Here you will find 11 point defects in crystals that contain lithium, each with its maximum atomic spin moment and gap between filled and empty levels. None of these values are measured. They come from PBEsol calculations run in VASP 6.6.1.

```
crystal,crystal structure,defect,max. spin moment of an atom (μB),gap between filled and empty levels (eV)
RbLiS,P4/nmm,"Sb-doped, cell of 24 atoms",0.265,0.00
LiAsF6,R-3,"F interstitial, cell of 33 atoms",0.661,1.32
Li4PH,C2/c,"H vacancy, cell of 23 atoms",0.017,0.00
Li6MgF8,Fm-3m,"F vacancy (6-fold site), cell of 29 atoms",0.016,0.84
NaLiCl2,P4/mmm,"Cl vacancy (next to 4 Li and 2 Na), cell of 31 atoms",0.017,0.62
Li2FeP2S6,P312,16.7% Te,3.227,0.03
Li12WMoN8,P-4m2,"Li vacancy (site 1 of 4), cell of 43 atoms",0.100,0.00
Li2BiSbO6,R3,"Sb interstitial, cell of 41 atoms",0.169,0.20
LiNbO3,R3c,"Hf-doped, cell of 40 atoms",0.094,0.00
SrLi4Se2I2,P4/mmm,"Li vacancy, cell of 35 atoms",0.266,0.57
Li3ClO,Pm-3m,"Cl vacancy, cell of 39 atoms",0.012,0.34
```

The largest maximum atomic spin moment here is that of Li2FeP2S6 with 16.7% Te, 3.227 μB, and the smallest is that of the Cl vacancy in Li3ClO, 0.012 μB. Sorting by maximum atomic spin moment does not put the crystals in any recognisable order of gap between filled and empty levels. A nearly equal maximum atomic spin moment does not mean a similar gap between filled and empty levels. Sb-doped RbLiS has 0.265 μB and 0.00 eV, the Li vacancy in SrLi4Se2I2 has 0.266 μB and 0.57 eV.